# Calculated electron affinity, minimum direct gap and ionisation energy for films that contain nitrogen

The table lists the electron affinity, minimum direct gap and ionisation energy of 15 films that contain nitrogen, calculated with LAK in VASP. The crystal structures had been relaxed with PBE before these calculations.

| crystal | crystal structure | film | electron affinity (eV) | minimum direct gap (eV) | ionisation energy (eV) |
|---|---|---|---|---|---|
| Sn3N4(0001) | P6_3/m | 6.9 Å | 5.5 | 0.58 | 6.10 |
| Ga3B2N5(110) | – | 8 Å, B at the surface | 4.8 | 1.88 | 6.33 |
| InN(11-20) | wurtzite | 7.1 Å | 4.8 | 0.86 | 5.58 |
| In2PN(11-20) | P3m1 | 7.8 Å | 4.6 | 0.97 | 5.55 |
| B2PN(11-20) | R3m | 7.3 Å | 4.5 | 1.42 | 5.25 |
| Ga3In2N5(110) | – | 8 Å, In at the surface | 4.5 | 0.36 | 4.84 |
| GaN(110) | zinc blende | 6.4 Å | 4.1 | 2.08 | 6.03 |
| ScN(001) | rock salt | 13.5 Å | 3.3 | 0.54 | 3.86 |
| Sc3In2N5(001) | – | 11 Å, In at the surface | 3.2 | 0.99 | 4.01 |
| AlB3N4(11-20) | P3m1 | 6.8 Å | 2.9 | 2.65 | 5.58 |
| MgHfN2(110) | I-42d | 8.6 Å | 2.7 | 1.45 | 4.16 |
| AlBN2(010) | Cm | 8.2 Å | 2.6 | 2.45 | 4.96 |
| Lu2YSc3In3N9(010) | – | 7 Å, Lu at the surface | 2.6 | 1.88 | 4.27 |
| AlN(11-20) | wurtzite | 9.4 Å | 2.6 | 3.53 | 6.11 |
| Y2Si3N4O3(100) | P-42_1m | 3.8 Å | 2.3 | 3.06 | 5.28 |

Crystals with a larger electron affinity mostly have a smaller minimum direct gap. The tendency does not hold for Ga3B2N5(110) and ScN(001). Although the electron affinity of Ga3B2N5(110) is larger (4.8 eV against 3.3 eV), its minimum direct gap is larger (1.88 eV against 0.54 eV).